### Density, density of states near the Fermi level and volume per atom for a set of crystals that contain silicon

For 13 crystals that contain silicon, we collect here the density, density of states near the Fermi level and volume per atom as obtained from PBEsol calculations carried out in SIESTA. The column for mean atomic mass is derived from the chemical formula rather than from the calculations.

```
crystal,structure,density (g/cm³),DOS within 0.2 eV of the Fermi level (states/eV per atom),mean atomic mass (u),volume per atom (Å³)
TiSi2,Fddd,4.2,0.36,34.68,13.8
InSi,wurtzite,4.5,0.46,71.45,26.6
Ni2RuSi6,P-3m1,5.2,0.25,43.00,13.7
SiSn7,Cm,5.4,0.06,107.38,33.3
BaZn2Si2,Imm2,5.4,0.24,64.85,19.9
LaCo2Si2,I4/mmm,6.7,0.81,62.59,15.6
CoNi3Si2Ge2,Pm,7.3,0.29,54.56,12.4
NiPd2RuSi4,Pm,7.4,0.23,60.62,13.6
Co2NiPtSi4,Pm,8.1,0.28,60.50,12.5
TaNbSi2,R-3m,8.2,0.63,82.51,16.6
HfTiSiGe,Pm,8.3,0.25,81.77,16.3
TiPtSi2,Pmmm,8.9,0.54,74.78,14.0
NbW2Si3Ge3,I4mm,9.7,0.25,84.75,14.6
```

The density of states near the Fermi level ranges from 0.06 states/eV per atom for SiSn7 to 0.81 states/eV per atom for LaCo2Si2. There is no evident connection here between the mean atomic mass and the density of states near the Fermi level. With mean atomic masses of 82.51 u and 81.77 u, TaNbSi2 and HfTiSiGe are almost alike in this respect, but their densities of states near the Fermi level, 0.63 states/eV per atom and 0.25 states/eV per atom, are clearly apart.